Calculations with r2SCAN in the unnamed code provide the band gap, ionisation energy, mean nearest-neighbour distance and surface energy of the 15 films that contain arsenic gathered in the table below.

| crystal | crystal structure | film | band gap (eV) | ionisation energy (eV) | mean nearest-neighbour distance (Å) | surface energy (J/m²) |
|---|---|---|---|---|---|---|
| AlGaAsN(11-20) | P3m1 | 3.6 Å | 2.736 | 5.753 | 1.950 | 0.13 |
| GaInAsN(11-20) | R3m | 3.8 Å | 2.037 | 5.613 | 2.038 | 0.58 |
| AlAs(10-10) | wurtzite | 10.4 Å | 1.924 | 5.603 | 2.414 | 0.76 |
| Ga3AsN2(010) | Cmc2_1 | 8.9 Å | 1.539 | 5.408 | 1.982 | 1.07 |
| Al3In3Sb2AsP3(10-10) | P31m | 6.3 Å | 0.850 | 5.365 | 2.475 | 0.49 |
| Ga3As2P(100) | Imm2 | 7.9 Å | 1.367 | 5.339 | 2.369 | 0.77 |
| In3AsP2(11-20) | P3m1 | 6.2 Å | 0.867 | 5.325 | 2.552 | 0.70 |
| Al4SbAsP2(11-20) | R3m | 10.1 Å | 0.730 | 5.187 | 2.395 | 0.75 |
| Zn2GeSnAs4(100) | I-4 | 8.6 Å | 0.313 | 5.100 | 2.446 | 0.91 |
| InAs(10-10) | wurtzite | 11.2 Å | 0.886 | 5.097 | 2.610 | 0.50 |
| GaInSbAs(11-20) | R3m | 8.6 Å | 1.053 | 4.955 | 2.569 | 0.37 |
| SrMg2As2(11-20) | P-3m1 | 4.4 Å | 1.783 | 4.439 | 2.675 | 0.79 |
| CsCd4As3(11-20) | R-3m | 9.0 Å | 0.596 | 4.083 | 2.781 | 0.38 |
| LaAs2(001) | P2_1/c | 15.2 Å | 0.357 | 3.635 | 2.668 | 1.00 |
| Ba2MgAs2(100) | Cmc2_1 | 6.8 Å | 0.298 | 3.205 | 2.848 | 0.87 |

Among these crystals the band gap is largest for AlGaAsN(11-20), at 2.736 eV, and smallest for Ba2MgAs2(100), at 0.298 eV. Comparing the ionisation energy with the band gap, one finds that the two mostly rise together, a higher ionisation energy going with a larger band gap in most of the table. A departure from this tendency is seen for Al3In3Sb2AsP3(10-10) and SrMg2As2(11-20). Of the two, Al3In3Sb2AsP3(10-10) has the higher ionisation energy, 5.365 eV compared with 4.439 eV, whereas its band gap, 0.850 eV, is smaller than the 1.783 eV of SrMg2As2(11-20). Al4SbAsP2(11-20) and GaInSbAs(11-20) form another such case. The ionisation energy of Al4SbAsP2(11-20) (5.187 eV) is higher than that of GaInSbAs(11-20) (4.955 eV), and still the band gap of Al4SbAsP2(11-20) is smaller, at 0.730 eV compared with 1.053 eV. The 3 crystals that contain nitrogen have a mean band gap of 2.104 eV, whereas the others average 0.919 eV.